# Data set on crystals that contain aluminium, with mean nearest-neighbour distance, band gap, density and formation energy

This entry records mean nearest-neighbour distance, band gap, density and formation energy of 9 crystals that contain aluminium. The values were calculated with rSCAN, using VASP 6.6.1.

| crystal | structure | mean nearest-neighbour distance (Å) | band gap (eV) | density (g/cm³) | formation energy (eV/atom) |
|---|---|---|---|---|---|
| Al3SbAs2 | P3m1 | 2.49 | 1.0 | 3.904 | -0.48 |
| Li2AlGaO4 | Pmn2_1 | 1.82 | 4.5 | 3.534 | -2.63 |
| Al3Ga2As3P2 | R3m | 2.40 | 1.6 | 3.858 | -0.60 |
| Al4Bi2SbAs | P-42m | 2.60 | 0.7 | 5.152 | -0.18 |
| AlMoN2 | P3m1 | 1.90 | 0.0 | 5.655 | -0.82 |
| TaAl10W | P312 | 2.75 | 0.0 | 5.679 | -0.19 |
| Na2AlGaO4 | C2/m | 2.04 | 4.7 | 4.398 | -2.47 |
| Al5W | P6_322 | 2.73 | 0.0 | 5.848 | -0.19 |
| NbAl10W | P312 | 2.75 | 0.0 | 4.875 | -0.22 |

A tendency showed between density and band gap: as one rose, the other mostly fell. Na2AlGaO4 and Al3Ga2As3P2 did not fit the tendency. Na2AlGaO4 had the higher density, 4.398 g/cm³ against 3.858 g/cm³, and still the larger band gap, 4.7 eV against 1.6 eV. Crystals that contain gallium, 3 in all, averaged 3.930 g/cm³ in density, against 5.186 g/cm³ for the remaining ones. The highest density was found for Al5W, at 5.848 g/cm³. The lowest density was that of Li2AlGaO4, at 3.534 g/cm³.